Below are 11 crystals of space group Pnnm that contain silicon with their volume per atom and density. We computed them with PBE, using the unnamed plane-wave code. The column with mean atomic mass needs no calculation. The formula fixes it.

```
crystal  mean atomic mass (u)  volume per atom (Å³)  density (g/cm³)
Si2C                    22.73                  11.7            3.220
Si2B                    22.33                  12.3            3.012
SiN                     21.05                  12.8            2.741
NiSi2                   38.29                  13.7            4.636
Si2As                   43.70                  19.3            3.760
Si2Se                   45.05                  19.4            3.852
WSi2                    80.00                  19.5            6.817
Si                      28.09                  23.2            2.007
SiSb2                   90.54                  26.0            5.774
Si2I                    61.02                  26.1            3.876
Y2Si                    68.63                  30.0            3.796
```

- In volume per atom, Si2C sits at the bottom with 11.7 Å³. Y2Si sits at the top with 30.0 Å³.
- Where the mean atomic mass is higher, the volume per atom is usually larger too.
- Si2C and SiN break the trend. With 22.73 u, the mean atomic mass of Si2C is higher than the 21.05 u of SiN. The volume per atom of Si2C is smaller, though: 11.7 Å³ against 12.8 Å³.
- This also happens for Si2As and Si. Si2As has the higher mean atomic mass, 43.70 u compared with 28.09 u. Still, the volume per atom of Si2As is smaller, 19.3 Å³ compared with 23.2 Å³.